Mean nearest-neighbour distance, shear modulus and formation energy of crystals of space group C222_1

Below are 6 crystals of space group C222_1. The columns give their mean nearest-neighbour distance, shear modulus and formation energy. These values come from MACE-MPA-0 calculations in MACE 0.3.16.

<table>
<tr><th>crystal</th><th>mean nearest-neighbour distance (Å)</th><th>shear modulus (GPa)</th><th>formation energy (eV/atom)</th></tr>
<tr><td>Si2Ge3Pb</td><td>2.473</td><td>23.70</td><td>0.165</td></tr>
<tr><td>Na2ZnSiO4</td><td>1.858</td><td>25.79</td><td>-2.272</td></tr>
<tr><td>Na2HgSiO4</td><td>1.889</td><td>19.88</td><td>-1.943</td></tr>
<tr><td>Na2CdSiO4</td><td>1.887</td><td>22.77</td><td>-2.160</td></tr>
<tr><td>Zn5Te2SeS2</td><td>2.480</td><td>22.16</td><td>-0.626</td></tr>
<tr><td>Li2AlGaO4</td><td>1.841</td><td>48.26</td><td>-2.511</td></tr>
</table>

The shear modulus mostly falls as the mean nearest-neighbour distance grows. A few crystals may break this pattern. Si2Ge3Pb and Na2HgSiO4 go against this tendency. Si2Ge3Pb has the larger mean nearest-neighbour distance, 2.473 Å against 1.889 Å. Yet its shear modulus is higher, 23.70 GPa against 19.88 GPa.